Crystals of space group Amm2: volume per atom and formation energy

The table lists volume per atom and formation energy for 9 crystals of space group Amm2, calculated with PBEsol in the unnamed plane-wave code. Mean atomic mass follows directly from composition and needs no calculation.

```
crystal      mean atomic mass (u)  volume per atom (Å³)  formation energy (eV/atom)
KScTi2O6                     27.6                11.702                       −2.98
Gd3YCu2O8                    58.3                12.389                       −2.73
ZrHf2TiN2                    87.3                14.485                       −1.36
In3BBiAs3                    98.6                23.355                        0.20
La2AuPt3Sn4                 153.5                22.745                       −0.78
CuAg3Pd2Sn2                 104.7                16.563                       −0.18
AlWSe3S                      80.0                21.081                       −0.40
Al3CoRhRu                    57.3                12.563                       −0.80
Ti3MoCN3                     36.7                 9.562                       −1.35
```

Crystals with a higher formation energy mostly have a larger volume per atom as well. CuAg3Pd2Sn2 and La2AuPt3Sn4 go against this tendency. CuAg3Pd2Sn2 has the higher formation energy (−0.18 eV/atom against −0.78 eV/atom), yet its volume per atom is smaller: 16.563 Å³ against 22.745 Å³. Of all entries, In3BBiAs3 shows the highest formation energy (0.20 eV/atom) and KScTi2O6 the lowest (−2.98 eV/atom). For the 3 crystals that contain titanium, the mean formation energy comes to −1.90 eV/atom. The other crystals give −0.78 eV/atom.